## Table of point defects in crystals that contain cadmium with gap between filled and empty levels and maximum shift of a host atom

We calculated the gap between filled and empty levels and maximum shift of a host atom of 18 point defects in crystals that contain cadmium. The method was PBEsol. The calculations ran in VASP 6.6.1.

| crystal | crystal structure | defect | gap between filled and empty levels (eV) | max. shift of a host atom (Å) |
|---|---|---|---|---|
| ZnIn4CdO8 | F-43m | In interstitial, cell of 29 atoms | 0.00 | 1.71 |
| ZnCdAsCl | R3m | Zn vacancy, cell of 27 atoms | 0.00 | 0.32 |
| CdSbSe3 | – | Sb vacancy, sheet, cell of 29 atoms | 0.00 | 1.34 |
| Cd2AsP3 | C2 | P vacancy (next to 2 P), cell of 23 atoms | 0.00 | 0.66 |
| CdO | wurtzite | Cd interstitial, cell of 37 atoms | 0.00 | 0.36 |
| MgCd2AsP | P3m1 | Cd vacancy (next to 3 As, 3 Cd and 1 P), cell of 29 atoms | 0.00 | 0.26 |
| Zn4CdTe5 | R3m | Zn vacancy (site 3 of 4), cell of 29 atoms | 0.00 | 0.22 |
| Zn3CdTe4 | P3m1 | Cd interstitial, cell of 33 atoms | 0.06 | 0.32 |
| CdS | rock salt | S interstitial, cell of 33 atoms | 0.12 | 0.97 |
| Cd3TeSeS | P3m1 | Se vacancy, −1.5% biaxial strain in the (0001) plane, cell of 23 atoms | 0.33 | 0.85 |
| Ga2Cd3O6 | R3m | O vacancy (site 2 of 6), cell of 32 atoms | 0.52 | 0.30 |
| ZnCdSn2O6 | R3 | Sn-on-Cd antisite, cell of 40 atoms | 0.52 | 0.08 |
| Mg2ZnCdTe4 | Pm | Te-on-Mg antisite (site 1 of 2), cell of 32 atoms | 0.58 | 0.35 |
| ZnCdSe2 | R3m | Cd-on-Zn antisite, +2% biaxial strain in the (0001) plane, cell of 28 atoms | 0.65 | 0.16 |
| ZnCd2SeS2 | I-4m2 | Se vacancy, cell of 29 atoms | 1.12 | 0.52 |
| ZnCdTe2 | P-4m2 | Te vacancy, cell of 31 atoms | 1.32 | 0.85 |
| ZnCd6S7 | R3 | S vacancy (site 3 of 3), cell of 27 atoms | 1.76 | 0.56 |
| Mg3CdS4 | R3m | Mg-on-Cd antisite, −1.5% biaxial strain in the (111) plane, cell of 32 atoms | 2.74 | 0.07 |

The In interstitial in ZnIn4CdO8 has the largest maximum shift of a host atom, with 1.71 Å. The Mg-on-Cd antisite in Mg3CdS4 has the smallest, with 0.07 Å. For these crystals, knowing the gap between filled and empty levels does not help to guess the maximum shift of a host atom.